Table of formation energy, maximum zone-centre phonon frequency without LO shift, volume per atom and elastic constant C44 for crystals of space group R-3m

The table lists the formation energy, maximum zone-centre phonon frequency without LO shift, volume per atom and elastic constant C44 of 12 crystals of space group R-3m, calculated with PET-OMAD-S in UPET.

```
crystal,formation energy (eV/atom),"max. phonon at Γ, no LO shift (cm⁻¹)",volume per atom (Å³),C44 (GPa)
AgSbTe2,-0.082,147.16,26.977,31
In2SbP,-0.013,180.06,23.822,32
Ca4Cu2PbBi,-0.399,182.82,25.336,21
Ru3W,0.392,229.83,14.160,16
NbW4,-0.034,229.92,16.027,104
Mg7Te6Se,-0.881,273.50,24.904,35
YSc3P4,-1.572,353.31,19.047,82
Rb3Lu2P3,-0.399,371.07,38.789,2
TaNbP2,-0.593,383.21,15.853,101
Hf5CN4,-1.786,631.84,11.546,198
Hf3Nb2CN4,-1.546,663.34,11.181,187
Sr2BN2Cl,-1.549,1728.00,20.166,8
```

The highest elastic constant C44 in the table is found for Hf5CN4, with 198 GPa. The lowest elastic constant C44 is that of Rb3Lu2P3, with 2 GPa. For most pairs of crystals in the table, the one with the larger volume per atom has the lower elastic constant C44. One deviation concerns Mg7Te6Se and Ru3W: with 24.904 Å³ against 14.160 Å³, Mg7Te6Se has the larger volume per atom, yet its elastic constant C44, 35 GPa, is higher than the 16 GPa of Ru3W. The mean elastic constant C44 is 131 GPa over the 3 entries that contain nitrogen and 47 GPa over all other entries.

Calculations of this kind do not establish whether all of these crystals can be synthesized. Some of them exist only as computed structures.